The data set covers 9 films that contain magnesium. For each of them it gives the minimum direct gap and ionisation energy, calculated with PBEsol using GPAW 26.7.0. These calculations start from structures that had already been relaxed with PBE.

| crystal | crystal structure | film | minimum direct gap (eV) | ionisation energy (eV) |
|---|---|---|---|---|
| MgTi2O5(010) | Cmcm | 9.8 Å | 2.65 | 7.63 |
| MgCdSe2(11-20) | P3m1 | 4.3 Å | 2.55 | 6.22 |
| MgO(110) | rock salt | 22.5 Å | 2.11 | 4.75 |
| MgCu2O3(100) | Pmmn | 8.1 Å | 0.25 | 4.58 |
| SrMgCdP2(0001) | – | 15 Å, Mg at the surface | 1.02 | 3.86 |
| MgGeP2(110) | I-42d | 8.2 Å | 1.00 | 5.41 |
| MgZnO2(11-20) | P3m1 | 6.6 Å | 2.16 | 5.92 |
| MgTaNbO6(100) | P4_2nm | 4.8 Å | 2.89 | 8.07 |
| MgTe(10-10) | wurtzite | 8.0 Å | 2.43 | 5.97 |

The largest minimum direct gap in the table belongs to MgTaNbO6(100), at 2.89 eV, and the smallest to MgCu2O3(100), at 0.25 eV. Crystals with a larger minimum direct gap mostly have a higher ionisation energy as well, though the rule does not hold for every pair. One exception is MgO(110): its minimum direct gap is larger than that of MgGeP2(110) (2.11 eV against 1.00 eV), yet its ionisation energy is lower, at 4.75 eV against 5.41 eV.